Calculations with r2SCAN in GPAW 26.7.0 give the formation energy and density of states near the Fermi level shown here. The set holds 20 crystals of space group P4/mmm. One column is different. The mean atomic mass comes from the formula, not from the calculations.

| crystal | formation energy (eV/atom) | DOS within 0.2 eV of the Fermi level (states/eV per atom) | mean atomic mass (u) |
|---|---|---|---|
| PdRu | 0.29 | 1.44 | 103.75 |
| NbCo6W | 0.06 | 0.85 | 78.79 |
| Al5Cu | -0.06 | 0.38 | 33.08 |
| LuYTl6 | -0.26 | 0.44 | 186.27 |
| Al5Pt | -0.32 | 0.36 | 55.00 |
| Cd4Te3Se | -0.44 | 0.33 | 113.93 |
| ZrHfB2 | -0.45 | 0.55 | 72.83 |
| Cd2TeSe | -0.48 | 0.28 | 107.85 |
| NaBiTe2 | -0.51 | 0.16 | 121.79 |
| Mg3Ag2P2S | -0.57 | 0.34 | 47.83 |
| La2GaIn | -0.64 | 0.51 | 115.59 |
| HfTiRu4Si4 | -0.66 | 0.41 | 74.30 |
| Ti2Al2RhRu3 | -0.86 | 0.30 | 69.48 |
| RbSr3AsSe2 | -1.52 | 0.19 | 83.03 |
| Ca2SnPBr3 | -1.55 | 0.08 | 67.08 |
| MgTiIn2O6 | -1.86 | 0.16 | 39.78 |
| ScVPb2O6 | -2.23 | 0.03 | 60.63 |
| Ba2NbRuO6 | -2.64 | 0.20 | 56.46 |
| Ba2TaSnO6 | -2.78 | 0.06 | 67.03 |
| Sr2ZrTaO6 | -3.33 | 0.22 | 54.34 |

There is a tendency here. Crystals with a higher density of states near the Fermi level mostly show a higher formation energy too. Take La2GaIn and Cd4Te3Se. La2GaIn has the higher density of states near the Fermi level, 0.51 states/eV per atom against 0.33 states/eV per atom. But its formation energy is lower, -0.64 eV/atom against -0.44 eV/atom. The 5 crystals that contain oxygen have a mean formation energy of -2.57 eV/atom. The others average -0.53 eV/atom. The highest formation energy belongs to PdRu (0.29 eV/atom). The lowest formation energy belongs to Sr2ZrTaO6 (-3.33 eV/atom). A caution: some of these crystals exist only on paper. Calculations of this kind do not show which ones can be made.